## Data on crystals of space group P6_3/mmc: mean nearest-neighbour distance, density and minimum direct gap

Below are the mean nearest-neighbour distance, density and minimum direct gap of 10 crystals of space group P6_3/mmc. All values come from r2SCAN calculations run in GPAW.

```
crystal,mean nearest-neighbour distance (Å),density (g/cm³),minimum direct gap (eV)
ScInO3,2.084,5.4,2.982
RbO,2.214,4.1,2.854
CsLiS,2.853,3.4,2.748
ScZn4AlO7,1.946,5.1,2.414
GaInO3,1.999,6.6,2.325
Cs3AuSe,3.540,4.0,2.121
NaNbS2,2.582,4.2,1.539
Na3Sb,3.118,2.7,0.982
K3Sb,3.535,2.3,0.849
KLiTe2,3.034,3.6,0.331
```

Of all entries, GaInO3 has the highest density (6.6 g/cm³) and K3Sb the lowest (2.3 g/cm³). Crystals with a higher density mostly have a smaller mean nearest-neighbour distance. Compare Cs3AuSe and CsLiS: the density is 4.0 g/cm³ for Cs3AuSe and 3.4 g/cm³ for CsLiS, while the mean nearest-neighbour distance is 3.540 Å and 2.853 Å. So the crystal with the higher density here has the larger mean nearest-neighbour distance. The 4 crystals that contain oxygen have a mean density of 5.3 g/cm³, the others one of 3.4 g/cm³.